The following table gives densities of states near the Fermi level for 13 crystals of space group Cmcm. These are calculated values, obtained with FLEUR at the PBEsol level. Structural relaxation was carried out separately, with PBE, prior to these calculations. Mean atomic masses are taken from the formulae rather than from the calculations.

| crystal | DOS within 0.2 eV of the Fermi level (states/eV per atom) | mean atomic mass (u) |
|---|---|---|
| WSiGe | 0.17 | 94.9 |
| SrCuO2 | 0.18 | 45.8 |
| Ag | 0.25 | 107.9 |
| MgAl2Cu | 0.28 | 35.5 |
| BaSi | 0.34 | 82.7 |
| NaHg | 0.39 | 111.8 |
| BaPb | 0.43 | 172.3 |
| InPb2N | 0.43 | 135.8 |
| MoB | 0.46 | 53.4 |
| CaSi | 0.46 | 34.1 |
| Li2Mg | 0.49 | 12.7 |
| Re3B | 0.56 | 142.4 |
| CaAg | 0.59 | 74.0 |

Of the crystals listed, CaAg has the highest density of states near the Fermi level (0.59 states/eV per atom) and WSiGe the lowest (0.17 states/eV per atom). No clear trend links mean atomic mass with density of states near the Fermi level across these crystals.